### The Poisson's ratio and transverse speed of sound of crystals of space group P3m1

What follows is a table of 13 crystals of space group P3m1. The Poisson's ratio and transverse speed of sound given for each were calculated in VASP with PBEsol.

```
crystal,Poisson's ratio,transverse speed of sound (km/s)
CaGaSnH,0.2155,2.6
CaMgTe2,0.4276,1.1
AlGa3SbP3,0.2836,2.9
Mg3HgSeS3,0.3685,2.0
LiInSe2,0.3351,1.6
Si3Ge2Sn,0.2286,3.4
Ga6As5P,0.2422,3.0
TiAlAg,0.3535,2.4
InBP2,0.2901,3.1
AlB2As3,0.2198,3.9
Al2InBi3,0.3004,1.7
GaInSb2,0.2816,2.0
Al6As5P,0.2701,3.4
```

The Poisson's ratio spans a range from 0.2155 for CaGaSnH up to 0.4276 for CaMgTe2. A higher Poisson's ratio mostly goes together with a lower transverse speed of sound in this table, although some crystals depart from this. The tendency does not hold for Al6As5P and CaGaSnH. Here the crystal with the higher Poisson's ratio, Al6As5P (0.2701 against 0.2155), has the higher transverse speed of sound: 3.4 km/s against 2.6 km/s.